## Fluorine-doped crystals: change in volume per atom, substitution energy and maximum gap near the Fermi level

The change in volume per atom, substitution energy and maximum gap near the Fermi level given here for 11 fluorine-doped crystals are computed values. They come from PBEsol calculations carried out with Quantum ESPRESSO 7.5.

```
crystal      crystal structure                     defect  change in volume (%)  substitution energy (eV)  max. gap near the Fermi level (eV)
InCu7O4                   P2/m  F-doped, cell of 24 atoms                  -0.2                     -0.16                                0.30
LiNbO2                P6_3/mmc  F-doped, cell of 32 atoms                   1.0                      2.06                                0.47
W3MoO12                   Amm2  F-doped, cell of 32 atoms                  -0.3                     -1.22                                0.47
MgZnCdO3                  P3m1  F-doped, cell of 24 atoms                   2.1                     -0.06                                0.69
IClO                       R-3  F-doped, cell of 36 atoms                   3.8                     -0.71                                0.83
MgZn5O6                   P31m  F-doped, cell of 36 atoms                   1.8                      0.20                                1.07
ZnCdSiO4            I2_12_12_1  F-doped, cell of 28 atoms                   3.5                      0.59                                1.87
BaSrTi2O6                 I4mm  F-doped, cell of 30 atoms                   0.2                     -0.63                                1.96
Ba3Sr3P4O16               C2/m  F-doped, cell of 26 atoms                   2.5                      2.46                                2.74
Mg5ZnO6                   C2/m  F-doped, cell of 24 atoms                   3.5                      1.65                                2.80
Na2PHO4                   P2_1  F-doped, cell of 32 atoms                   5.6                      2.61                                4.28
```

Of all crystals listed, F-doped Na2PHO4 has the largest change in volume per atom (5.6 %). F-doped W3MoO12 has the smallest change in volume per atom (-0.3 %). There is a tendency for maximum gap near the Fermi level and change in volume per atom to move in the same direction. Crystals with a larger maximum gap near the Fermi level mostly show a larger change in volume per atom. The trend does not hold for F-doped BaSrTi2O6 and F-doped MgZnCdO3. F-doped BaSrTi2O6 has a larger maximum gap near the Fermi level than F-doped MgZnCdO3 (1.96 eV and 0.69 eV). Its change in volume per atom of 0.2 % is still smaller than the 2.1 % of F-doped MgZnCdO3. The defects considered here carry no charge. Atoms removed or added are exchanged with the pure elements.